# Single layers: calculated electron affinity, band gap and ionisation energy

The following table contains calculated electron affinity, band gap and ionisation energy for 6 single layers. All calculations used MS2 and were run in VASP 6.6.1. The atomic positions and cell parameters used were those obtained from a previous PBE relaxation.

```
crystal	electron affinity (eV)	band gap (eV)	ionisation energy (eV)
BiSbS3	5.3	0.78	6.04
Hf2Se3S	5.1	0.83	5.94
Bi2SeS2	3.8	1.44	5.24
As2SeS2	3.6	2.42	5.98
BiSbSe3	5.0	0.70	5.74
BiSbTe3	4.5	0.84	5.34
```

As a rule, though not in every case, the band gap is smaller for crystals whose electron affinity is larger. BiSbS3 and BiSbSe3 provide a counterexample. The electron affinity of BiSbS3 is larger (5.3 eV against 5.0 eV), but the band gap of BiSbS3 is larger (0.78 eV against 0.70 eV). Of the crystals listed, 3 contain antimony. Their band gap averages 0.77 eV, whereas the remaining crystals average 1.56 eV.